# Table of band gaps for crystals that contain scandium

For 19 crystals that contain scandium, I calculated the band gaps with WC in Quantum ESPRESSO, and the results are in the table below. Relaxation of the structures was done earlier, with PBEsol. As for the mean atomic mass, that is taken from the formula rather than calculated.

```
crystal      structure  band gap (eV)  mean atomic mass (u)
LiSc2NbO6           Pm            3.7                    29
Sc3Zn2AlO8        R-3m            3.2                    30
ScTaO4            Cmmm            2.6                    48
LuYSc2O6        P4/mmm            2.5                    45
ScTaPb2O6         I4/m            2.3                    74
ScInO3             R3m            2.2                    42
ScNbO4           P-4m2            1.9                    34
YScInN3           Imm2            1.1                    48
ScFeSb2O6          R3m            1.0                    44
ScAlN2        I4_1/amd            0.9                    25
Y2Sc2GaN5          R3m            0.3                    41
YScAl2N4          R-3m            0.2                    30
ScAg2           I4/mmm            0.0                    87
Sc2GeTe2Se2       R-3m            0.0                    82
YScN2             R-3m            0.0                    40
YSc4BN6           P3m1            0.0                    30
CuScO2           P-6m2            0.0                    35
Li2Sc           I4/mmm            0.0                    20
YScN2               Cm            0.0                    40
```

The 9 crystals that contain oxygen have a mean band gap of 2.2 eV, and the others one of 0.2 eV. The mean atomic mass and the band gap don't seem to be related in any clear way here.